**Maximum zone-centre phonon frequency without LO shift, mean nearest-neighbour distance and Young's modulus of crystals of space group Cm**

For 11 crystals of space group Cm, the table reports maximum zone-centre phonon frequency without LO shift, mean nearest-neighbour distance and Young's modulus as obtained from calculations with PET-OMat-S+D3(BJ). These calculations were carried out in UPET. The mean atomic mass is included for reference. It is obtained from the formula rather than computed.

```
crystal,"max. phonon at Γ, no LO shift (cm⁻¹)",mean atomic mass (u),mean nearest-neighbour distance (Å),Young's modulus (GPa)
TaNb2Bi3,215,165.6,2.8520,108.60
GeSnBi4Te8,163,146.3,3.0186,45.48
Bi3Sb3Te5Se4,171,129.7,2.9419,43.62
Sb6Te8Se,163,122.0,2.9896,42.27
Hf2Se3S,292,104.3,2.6025,65.59
Ga5InSe6,291,78.1,2.4844,44.70
ZnCd5SeS5,302,72.2,2.4813,47.84
BeCd5SeS5,519,67.5,2.4015,50.29
Sc4Te3S3,325,65.9,2.6679,57.03
SiGeP2,489,40.7,2.2989,62.46
Al2AsP,435,40.0,2.3837,108.54
```

Crystals with a higher maximum zone-centre phonon frequency without LO shift tend to have a smaller mean nearest-neighbour distance. A counterexample is found in Sc4Te3S3 and Ga5InSe6. With 325 cm⁻¹ against 291 cm⁻¹, Sc4Te3S3 has the higher maximum zone-centre phonon frequency without LO shift. With 2.6679 Å against 2.4844 Å, its mean nearest-neighbour distance is still larger than that of Ga5InSe6. Averaged over the 3 crystals that contain bismuth, the maximum zone-centre phonon frequency without LO shift is 183 cm⁻¹. For the rest of the table the mean is 352 cm⁻¹.